**Overview of work function and mean nearest-neighbour distance for films with (10-10) faces**

You'll find 11 films with (10-10) faces listed below together with their work function and mean nearest-neighbour distance, each calculated with PBEsol using GPAW 26.7.0.

```json
[
  {"crystal": "Hf(10-10)", "crystal structure": "hcp", "film": "5.5 Å", "work function (eV)": 4.06, "mean nearest-neighbour distance (Å)": 2.974},
  {"crystal": "AuSn(10-10)", "crystal structure": "–", "film": "8 Å, Sn at the surface", "work function (eV)": 4.26, "mean nearest-neighbour distance (Å)": 2.780},
  {"crystal": "Ti2NbAl3(10-10)", "crystal structure": "P-3m1", "film": "3.9 Å", "work function (eV)": 4.12, "mean nearest-neighbour distance (Å)": 2.672},
  {"crystal": "NbW2(10-10)", "crystal structure": "CdI2 type", "film": "15.6 Å", "work function (eV)": 4.27, "mean nearest-neighbour distance (Å)": 2.668},
  {"crystal": "AlAg(10-10)", "crystal structure": "R-3m", "film": "4.2 Å", "work function (eV)": 4.48, "mean nearest-neighbour distance (Å)": 2.658},
  {"crystal": "AlGa(10-10)", "crystal structure": "R-3m", "film": "5.0 Å", "work function (eV)": 4.19, "mean nearest-neighbour distance (Å)": 2.623},
  {"crystal": "CoPdSn2(10-10)", "crystal structure": "P-3m1", "film": "13.6 Å", "work function (eV)": 4.27, "mean nearest-neighbour distance (Å)": 2.564},
  {"crystal": "ZnNiSn2(10-10)", "crystal structure": "–", "film": "7 Å, Sn at the surface", "work function (eV)": 4.26, "mean nearest-neighbour distance (Å)": 2.518},
  {"crystal": "Al3NiCu2(10-10)", "crystal structure": "P-3m1", "film": "10.7 Å", "work function (eV)": 4.52, "mean nearest-neighbour distance (Å)": 2.468},
  {"crystal": "Ge3Sn3F2(10-10)", "crystal structure": "–", "film": "11 Å, H-capped, F at the surface", "work function (eV)": 6.69, "mean nearest-neighbour distance (Å)": 2.206},
  {"crystal": "TaC(10-10)", "crystal structure": "P6_3mc", "film": "5.9 Å", "work function (eV)": 4.85, "mean nearest-neighbour distance (Å)": 2.021}
]
```

Of all the crystals here, Hf(10-10) has the largest mean nearest-neighbour distance (2.974 Å) and TaC(10-10) the smallest (2.021 Å). There is a general tendency for the mean nearest-neighbour distance to be smaller where the work function is larger. Take AlAg(10-10) and ZnNiSn2(10-10), which do not fit: the work function of AlAg(10-10) is larger (4.48 eV, against 4.26 eV for ZnNiSn2(10-10)), whilst its mean nearest-neighbour distance is larger (2.658 Å, against 2.518 Å).